This table gives calculated values of the transverse speed of sound, mean nearest-neighbour distance, maximum zone-centre phonon frequency without LO shift and shear modulus for 8 crystals of three elements. All values come from PET-OMat-S calculations run in UPET.

| crystal | transverse speed of sound (km/s) | mean nearest-neighbour distance (Å) | max. phonon at Γ, no LO shift (cm⁻¹) | shear modulus (GPa) |
|---|---|---|---|---|
| TaAgW2 (Cmm2) | 1.44 | 2.7469 | 189.0 | 33.4 |
| Cu2AgSn (Amm2) | 1.56 | 2.7232 | 189.5 | 22.0 |
| NiPt2Re (P4/mmm) | 2.06 | 2.7218 | 183.1 | 77.9 |
| Fe2CoPt (P2/m) | 2.42 | 2.6132 | 272.3 | 70.0 |
| Al5Sb3As2 (I-4m2) | 2.84 | 2.5871 | 347.9 | 31.7 |
| FeCo2Te4 (C2/m) | 2.31 | 2.5654 | 219.5 | 44.0 |
| Co2RuSi6 (I4/mmm) | 3.32 | 2.3393 | 367.2 | 57.8 |
| Al8Ge3C3 (C2/m) | 3.02 | 2.1183 | 714.7 | 31.3 |

- Of all crystals in the table, Co2RuSi6 has the highest transverse speed of sound (3.32 km/s), and TaAgW2 has the lowest transverse speed of sound (1.44 km/s).
- On the whole, the maximum zone-centre phonon frequency without LO shift rises with the transverse speed of sound: where the transverse speed of sound is higher, the maximum zone-centre phonon frequency without LO shift is mostly higher too.
- NiPt2Re and TaAgW2 go against this tendency. The transverse speed of sound is 2.06 km/s for NiPt2Re and 1.44 km/s for TaAgW2, so it is higher for NiPt2Re, but the maximum zone-centre phonon frequency without LO shift of NiPt2Re is lower: 183.1 cm⁻¹ compared with 189.0 cm⁻¹.